Consider 15 crystals of three elements. For each of them, elastic constant C33, mean nearest-neighbour distance, transverse speed of sound and Poisson's ratio were calculated with PET-OMat-S, using UPET, and the results are collected in the table.

| crystal | structure | C33 (GPa) | mean nearest-neighbour distance (Å) | transverse speed of sound (km/s) | Poisson's ratio |
|---|---|---|---|---|---|
| Ti2MnIr | P4/mmm | 380.1 | 2.61 | 3.110 | 0.29 |
| TiV3Mo8 | P-4m2 | 242.3 | 2.73 | 2.441 | 0.38 |
| NbCo6W | P-6m2 | 445.6 | 2.50 | 3.347 | 0.28 |
| NbMoN2 | P-6 | 556.6 | 2.07 | 3.715 | 0.33 |
| Fe2Co3Ni3 | P4mm | 236.8 | 2.48 | 3.137 | 0.28 |
| NbVO4 | I4_1md | 346.1 | 1.99 | 3.945 | 0.32 |
| SnPbTe2 | R-3m | 53.1 | 3.23 | 1.667 | 0.28 |
| Ta2Co9Mo | R-3m | 416.7 | 2.49 | 3.183 | 0.28 |
| TiAgPt2 | P-6m2 | 217.2 | 2.72 | 1.709 | 0.37 |
| LiInS2 | R3m | 45.3 | 2.43 | 2.147 | 0.30 |
| Ta4VN5 | P-6m2 | 754.7 | 2.20 | 3.991 | 0.24 |
| Fe5Ni3Pt2 | P4/mmm | 265.5 | 2.54 | 2.916 | 0.27 |
| AgGaS2 | I-42d | 71.9 | 2.38 | 2.111 | 0.35 |
| CoCuPt2 | P-6m2 | 329.9 | 2.64 | 2.295 | 0.32 |
| CaPbBi2 | P4/mmm | 48.6 | 3.49 | 1.041 | 0.38 |

Next, set elastic constant C33 against transverse speed of sound. On the whole, the crystals with a higher elastic constant C33 are those with a higher transverse speed of sound. Compare CoCuPt2 with Fe2Co3Ni3. With 329.9 GPa against 236.8 GPa, CoCuPt2 has the higher elastic constant C33, and still its transverse speed of sound is lower: 2.295 km/s against 3.137 km/s.